The table gives density of states near the Fermi level and work function of 6 films with (010) faces. These are calculated values, obtained with PBEsol in CP2K 2026.2. Structures were not relaxed in these runs. They had been relaxed earlier with LDA.

| crystal | crystal structure | film | DOS within 0.2 eV of the Fermi level (states/eV per atom) | work function (eV) |
|---|---|---|---|---|
| LiMg2Sn(010) | Cm | 8.1 Å | 0.217 | 3.8 |
| TiSi2(010) | Fddd | 10.2 Å | 0.525 | 4.8 |
| CaSn(010) | Cmcm | 5.6 Å | 0.435 | 2.5 |
| WMo2(010) | Cmmm | 13.2 Å | 0.667 | 5.0 |
| Si4Ge3C(010) | Cm | 5.5 Å | 0.315 | 5.1 |
| RbKRe4As4(010) | C2/m | 7.9 Å | 0.723 | 4.2 |

Knowing the density of states near the Fermi level of a crystal in this table does not help predict its work function.